### Crystals of two elements: density of states near the Fermi level, Fermi velocity and volume per atom

The table lists the density of states near the Fermi level, Fermi velocity and volume per atom of 11 crystals of two elements, calculated with PBE+U in VASP 6.6.1. The mean atomic mass in the table is not a calculated result but follows directly from the formula.

| crystal | structure | mean atomic mass (u) | DOS within 0.2 eV of the Fermi level (states/eV per atom) | mean Fermi velocity (×10⁵ m/s) | volume per atom (Å³) |
|---|---|---|---|---|---|
| MgB2 | P6/mmm | 15.3 | 0.23 | 8.34 | 9.599 |
| FeO | rock salt | 35.9 | 0.65 | 3.20 | 9.992 |
| CoO | rock salt | 37.5 | 2.00 | 0.84 | 9.574 |
| CuO | P4_2/mmc | 39.8 | 0.50 | 3.44 | 10.924 |
| CuS | P4_2/mmc | 47.8 | 0.37 | 6.83 | 18.335 |
| ZrS | rock salt | 61.6 | 0.71 | 7.69 | 17.860 |
| CuSe | P4_2/mmc | 71.3 | 0.36 | 7.86 | 21.775 |
| LaS | rock salt | 85.5 | 0.58 | 6.89 | 25.386 |
| GdS | rock salt | 94.7 | 0.44 | 8.91 | 22.045 |
| LuS | rock salt | 103.5 | 0.42 | 9.08 | 19.441 |
| HoBi | rock salt | 187.0 | 1.53 | 1.44 | 32.720 |

The Fermi velocity and the density of states near the Fermi level tend to move in opposite directions: a higher Fermi velocity usually goes with a lower density of states near the Fermi level. The tendency does not hold for ZrS and CuO. Although the Fermi velocity of ZrS is higher (7.69 ×10⁵ m/s against 3.44 ×10⁵ m/s), its density of states near the Fermi level is higher (0.71 states/eV per atom against 0.50 states/eV per atom).